Using PBE+D3(BJ) as implemented in GPAW 26.7.0, the density and mean nearest-neighbour distance were calculated for 13 crystals that contain arsenic. The results are shown below. The mean atomic mass in the table is simply derived from the formula of each crystal.

```
crystal,density (g/cm³),mean nearest-neighbour distance (Å),mean atomic mass (u)
TaAsF8 (Cmmm),4.4,1.9049,41
Cd2AsCl (R3m),4.8,2.6118,84
Ga4SbAsP2 (Pm),4.8,2.4226,67
ZnCdAsI (P3m1),5.4,2.5943,95
SnPbAs2 (R3m),5.9,2.6641,119
AsTe3H (R-3),6.7,2.3854,92
AlBSbAs (R3m),4.8,2.2290,59
GaIn2SbAs2 (P3m1),5.5,2.5886,95
Li2PbAsN (P4/mmm),6.6,2.2787,62
AlB3AsN3 (P3m1),4.2,1.7036,22
AlGaInAs3 (P3m1),4.9,2.4882,73
As2Te2S (R3m),6.1,2.7269,87
Sb2As2Te3S3 (C2/m),5.7,2.6529,87
```

The largest mean nearest-neighbour distance in the table is that of As2Te2S, at 2.7269 Å. At the other end stands AlB3AsN3, with 1.7036 Å. Crystals with a larger mean nearest-neighbour distance mostly have a higher mean atomic mass as well. A case that runs against it is Cd2AsCl, whose mean nearest-neighbour distance of 2.6118 Å exceeds the 2.3854 Å of AsTe3H, while its mean atomic mass of 84 u is lower than the value for AsTe3H, 92 u.